## Maximum atomic spin moments for a set of crystals of three elements

For 16 crystals of three elements, the maximum atomic spin moments given here were calculated with WC, using GPAW. Before these calculations, the structures were relaxed with PBEsol. The mean atomic mass is included for comparison. It follows from the formula and was not calculated.

| crystal | mean atomic mass (u) | max. spin moment of an atom (μB) |
|---|---|---|
| Sc2Fe17C3 (R-3m) | 48.88 | 2.29 |
| NaFeF3 (Cmcm) | 27.17 | 3.55 |
| CsCuBr3 (P6_3/mmc) | 87.23 | 0.24 |
| V3MoO8 (Immm) | 31.40 | 1.16 |
| FePt2Mo (Pmmm) | 135.49 | 2.57 |
| MgMnTe2 (P-3m1) | 83.61 | 4.08 |
| Co4BC (I422) | 43.09 | 0.91 |
| Cd2Re2O7 (Fd-3m) | 64.48 | 0.01 |
| NaNiF3 (Cmcm) | 27.74 | 1.69 |
| Mn2Ni3Pt3 (Pmmm) | 108.90 | 3.24 |
| VFeO4 (Cmcm) | 28.46 | 3.77 |
| TiCoO3 (R-3) | 30.96 | 2.47 |
| RbMnF3 (cubic perovskite) | 39.48 | 4.37 |
| Fe3NiP2 (Pmn2_1) | 48.03 | 1.54 |
| FeCu2Mo (Pmmm) | 69.72 | 1.85 |
| CsCoCl3 (R-3m) | 59.64 | 2.42 |

In this table, the mean atomic mass and the maximum atomic spin moment show no clear relation to each other. At 4.37 μB, the maximum atomic spin moment of RbMnF3 is the largest listed here. The smallest value, 0.01 μB, is that of Cd2Re2O7.